## Calculated band gaps of crystals that contain tellurium

The table lists the band gaps of 6 crystals that contain tellurium, as calculated with TASK in VASP. The structures used had been relaxed beforehand with r2SCAN+rVV10. The mean atomic mass follows from the composition and is therefore not a calculated result.

| crystal | band gap (eV) | mean atomic mass (u) |
|---|---|---|
| Cd2TeSe (P4/nmm) | 0.0 | 107.85 |
| InGeTe3 (P-31m) | 1.2 | 114.05 |
| W2Te2SeS (P3m1) | 0.2 | 122.32 |
| Ge2TeSe (Pmc2_1) | 1.0 | 87.96 |
| Sn2Te2SeS (P3m1) | 0.0 | 100.61 |
| Nb2Te2SeS (P3m1) | 0.0 | 92.01 |

The mean atomic mass and the band gap vary largely independently of each other in the table. The mean band gap is 0.1 eV among the 3 crystals that contain sulfur and 0.7 eV among the others.

It cannot be concluded from these calculations that all of the crystals can be made. Some exist only on paper.